# Calculated band gaps: crystals that contain cadmium

Calculations with PW91 in Quantum ESPRESSO gave band gaps for 8 crystals that contain cadmium. The table collects the results. The structures used here come from an earlier relaxation with r2SCAN. Unlike the other columns, the mean atomic mass follows directly from the formula.

```json
[
  {"crystal": "Cd4Bi6ICl (C2)", "band gap (eV)": 0.3, "mean atomic mass (u)": 155.49},
  {"crystal": "MgCdHg2Te4 (Pmm2)", "band gap (eV)": 0.2, "mean atomic mass (u)": 131.04},
  {"crystal": "Cd3TeSe2 (Cmc2_1)", "band gap (eV)": 0.2, "mean atomic mass (u)": 103.80},
  {"crystal": "Cd6TeSe4S (Cm)", "band gap (eV)": 0.3, "mean atomic mass (u)": 95.83},
  {"crystal": "Cd3Se2S (Cmc2_1)", "band gap (eV)": 0.6, "mean atomic mass (u)": 87.87},
  {"crystal": "Cd2SeS (P3m1)", "band gap (eV)": 0.6, "mean atomic mass (u)": 83.96},
  {"crystal": "Cd4P6ICl (C2)", "band gap (eV)": 1.1, "mean atomic mass (u)": 66.49},
  {"crystal": "RbKCd2F6 (Fm-3m)", "band gap (eV)": 3.1, "mean atomic mass (u)": 46.34}
]
```

- The 3 crystals that contain tellurium have a mean band gap of 0.2 eV. For the others the mean is 1.1 eV.
- The table shows a tendency. As the mean atomic mass grows, the band gap mostly falls.
- The tendency fails for Cd4Bi6ICl and Cd3TeSe2. The mean atomic mass is 155.49 u for Cd4Bi6ICl and 103.80 u for Cd3TeSe2. The band gap is 0.3 eV for Cd4Bi6ICl and 0.2 eV for Cd3TeSe2, so that of Cd4Bi6ICl is larger.